Listed below are 7 crystals of space group P2 that contain oxygen together with their lattice parameter b and Poisson's ratio. These values were obtained from MACE-MPA-0+D3(BJ) calculations in MACE.

```
crystal,b (Å),Poisson's ratio
La2TaNbO8,5.717,0.3172
Sc2TaNbO8,5.731,0.3229
Y2TaNbO8,5.472,0.3100
Y2TaSbO8,5.543,0.2825
LuYTa2O8,5.440,0.2991
HfSi2SnO8,5.330,0.3244
Hf2TiSnO8,5.578,0.3750
```

From these data, no systematic connection between Poisson's ratio and lattice parameter b can be identified. Going down the group for the one changing element, the Poisson's ratio varies without a consistent direction: Sc2TaNbO8 0.3229, Y2TaNbO8 0.3100, La2TaNbO8 0.3172. The Poisson's ratio ranges from 0.2825 for Y2TaSbO8 to 0.3750 for Hf2TiSnO8. Averaged over the 3 crystals that contain yttrium, the Poisson's ratio is 0.2972. For the others, the average is 0.3349.